### Electron affinity, minimum direct gap and ionisation energy of films that contain gallium

The table below lists the electron affinity, minimum direct gap and ionisation energy of 11 films that contain gallium, all calculated with HSE06@PBE in GPAW 26.7.0. The geometries were relaxed first, using PBE, and then kept fixed for these calculations.

```json
[
  {"crystal": "Al2Ga2BiSb2As(11-20)", "crystal structure": "–", "film": "9 Å, As at the surface", "electron affinity (eV)": 3.8, "minimum direct gap (eV)": 1.145, "ionisation energy (eV)": 4.94},
  {"crystal": "AlGa5As6(010)", "crystal structure": "Cm", "film": "12.2 Å", "electron affinity (eV)": 3.8, "minimum direct gap (eV)": 1.627, "ionisation energy (eV)": 5.35},
  {"crystal": "Ga2Te3(010)", "crystal structure": "Cc", "film": "6.4 Å", "electron affinity (eV)": 4.2, "minimum direct gap (eV)": 1.571, "ionisation energy (eV)": 5.41},
  {"crystal": "GaAlAs2(100)", "crystal structure": "P-4m2", "film": "6.1 Å", "electron affinity (eV)": 4.6, "minimum direct gap (eV)": 1.351, "ionisation energy (eV)": 5.57},
  {"crystal": "Ga6AsP5(100)", "crystal structure": "C2", "film": "17.6 Å", "electron affinity (eV)": 3.9, "minimum direct gap (eV)": 1.698, "ionisation energy (eV)": 5.64},
  {"crystal": "Ga4As3P(010)", "crystal structure": "Cm", "film": "4.0 Å", "electron affinity (eV)": 3.5, "minimum direct gap (eV)": 2.468, "ionisation energy (eV)": 5.72},
  {"crystal": "GaIn2N3(100)", "crystal structure": "Cmc2_1", "film": "10.4 Å", "electron affinity (eV)": 4.6, "minimum direct gap (eV)": 1.290, "ionisation energy (eV)": 5.89},
  {"crystal": "AgGaS2(110)", "crystal structure": "I-42d", "film": "6.1 Å", "electron affinity (eV)": 3.9, "minimum direct gap (eV)": 2.939, "ionisation energy (eV)": 6.81},
  {"crystal": "LiGaO2(110)", "crystal structure": "P4/mmm", "film": "4.2 Å", "electron affinity (eV)": 4.4, "minimum direct gap (eV)": 3.041, "ionisation energy (eV)": 7.17},
  {"crystal": "AlGaS3(001)", "crystal structure": "C2/m", "film": "20.6 Å", "electron affinity (eV)": 4.9, "minimum direct gap (eV)": 2.470, "ionisation energy (eV)": 7.20},
  {"crystal": "TaGaO4(010)", "crystal structure": "Pmc2_1", "film": "15.0 Å", "electron affinity (eV)": 4.2, "minimum direct gap (eV)": 4.688, "ionisation energy (eV)": 8.84}
]
```

In general, the ionisation energy and the minimum direct gap go up together, although not in every case. GaIn2N3(100) and AlGa5As6(010) depart from this pattern. The ionisation energy is higher for GaIn2N3(100) (5.89 eV) than for AlGa5As6(010) (5.35 eV), yet the minimum direct gap of GaIn2N3(100), at 1.290 eV, is smaller than the 1.627 eV found for AlGa5As6(010).

Looking at the minimum direct gap, the two ends are TaGaO4(010) (4.688 eV) and Al2Ga2BiSb2As(11-20) (1.145 eV). For the 5 crystals in the table that contain arsenic, the mean minimum direct gap comes to 1.658 eV. For all the others it is 2.667 eV.